Crystals of space group R3m: effective hole mass, volume per atom and band gap

The 12 crystals of space group R3m in the table below were treated with r2SCAN in the unnamed code, and their calculated effective hole mass, volume per atom and band gap are listed.

\begin{tabular}{lrrr}
\hline
crystal & hole mass (mₑ) & volume per atom (Å³) & band gap (eV) \\
\hline
TiZnCS & 0.957 & 16.5 & 0.7 \\
Zn2CdHgS4 & 0.410 & 22.5 & 1.0 \\
ZnInAsTe & 0.375 & 28.6 & 0.6 \\
ScAgSeS & 0.325 & 20.7 & 1.4 \\
Zn3Be2Te3Se2 & 0.317 & 23.9 & 1.4 \\
Al7As6P & 0.294 & 22.5 & 1.8 \\
Al5SbAsP3 & 0.294 & 22.6 & 0.4 \\
MgCd4Te5 & 0.272 & 35.0 & 1.4 \\
ZnAlSbTe & 0.218 & 29.0 & 1.6 \\
Al3InSb3As & 0.189 & 29.0 & 0.9 \\
GaIn6P7 & 0.182 & 25.0 & 0.9 \\
Al2Ga2Sb3As & 0.137 & 27.5 & 0.7 \\
\hline
\end{tabular}

Of the crystals considered, Al7As6P has the largest band gap, at 1.8 eV, whereas Al5SbAsP3, at 0.4 eV, has the smallest. The band gap gives no useful indication of the effective hole mass for the crystals listed here.